### Table of band gaps: crystals of space group Fm-3m

Calculated values of band gaps follow for 10 crystals of space group Fm-3m. Method: LDA. Program: Elk. The structures had been relaxed beforehand with PBEsol. The mean atomic mass comes from the formula, not from the calculations.

```
crystal     mean atomic mass (u)  band gap (eV)
W3Mo                       161.9            0.0
Ba6GeSnO2                  104.7            0.0
AlRu3                       82.5            0.0
Rb2SnBr6                    85.5            1.0
Rb2SnCl6                    55.8            2.3
Rb2LaAgCl6                  63.0            3.1
Ba2LuTaO6                   72.7            3.3
Cs2LaAgCl6                  72.5            3.4
Ba2TaAlO6                   57.9            3.6
Cs2NaLaCl6                  64.0            4.8
```

On the whole, the band gap is smaller where the mean atomic mass is higher. Cs2LaAgCl6 goes against this. Its mean atomic mass is higher than that of Rb2SnCl6 (72.5 u against 55.8 u), yet its band gap is larger (3.4 eV against 2.3 eV). The 3 crystals that contain lanthanum have a mean band gap of 3.8 eV. The others average 1.5 eV. Calculations with LDA usually give band gaps below the measured ones.